# Calculated lattice parameter a and density for crystals of space group P6_3/mmc that contain iron

We ran SevenNet-l3i5 calculations in SevenNet for 9 crystals of space group P6_3/mmc that contain iron. The table shows the resulting lattice parameter a and density. The mean atomic mass is not a calculated result. It follows from the formula.

| crystal | mean atomic mass (u) | a (Å) | density (g/cm³) |
|---|---|---|---|
| Fe2W | 99 | 4.68 | 13.4 |
| TaFe2 | 98 | 4.76 | 12.7 |
| Fe3Re | 88 | 5.09 | 12.9 |
| Fe2Pd | 73 | 4.25 | 8.9 |
| Zr2GaFe3 | 70 | 5.01 | 7.7 |
| Fe2Mo | 69 | 4.67 | 9.4 |
| NbFe2 | 68 | 4.79 | 8.7 |
| GaFe3 | 59 | 5.19 | 8.1 |
| TiFe2 | 53 | 4.72 | 7.0 |

The density does not follow the lattice parameter a in any obvious way. TaFe2 and NbFe2 have nearly the same lattice parameter a, 4.76 Å and 4.79 Å. Their density differs clearly: 12.7 g/cm³ against 8.7 g/cm³. The lattice parameter a ranges from 4.25 Å for Fe2Pd to 5.19 Å for GaFe3.